Here is what I got for 10 crystals of space group P6_3/mmc. The table lists their minimum optical phonon frequency, elastic constant C13, maximum zone-centre phonon frequency without LO shift and transverse speed of sound, all calculated with HSE06 in the unnamed plane-wave code.

```
crystal	min. optical phonon at Γ (cm⁻¹)	C13 (GPa)	max. phonon at Γ, no LO shift (cm⁻¹)	transverse speed of sound (km/s)
Ti2In	70.4	36	281.90	3.2
SrIrAs	49.8	38	244.45	2.1
LaZnSi	103.0	41	327.13	3.3
Al3Co	125.0	44	408.77	4.2
Al3Rh	88.7	48	396.70	3.6
Nb2Al3Ni	140.1	100	539.83	4.4
Ta2Al3Ni	116.0	100	551.75	3.7
Ta2Al3Pt	84.4	120	537.81	3.2
CdWN2	45.1	120	718.77	2.9
LuTaN2	88.8	138	695.83	3.8
```

Crystals with a higher transverse speed of sound mostly have a higher minimum optical phonon frequency as well, though not in every case. It doesn't hold for every pair. For Al3Rh I get a transverse speed of sound of 3.6 km/s and a minimum optical phonon frequency of 88.7 cm⁻¹, for LaZnSi a transverse speed of sound of 3.3 km/s and a minimum optical phonon frequency of 103.0 cm⁻¹, so Al3Rh has the higher transverse speed of sound but its minimum optical phonon frequency is lower. Averaged over the 5 crystals that contain aluminium, the transverse speed of sound is 3.8 km/s. For the rest it is 3.1 km/s. Nb2Al3Ni has the highest transverse speed of sound in the table at 4.4 km/s, and SrIrAs has the lowest transverse speed of sound at 2.1 km/s.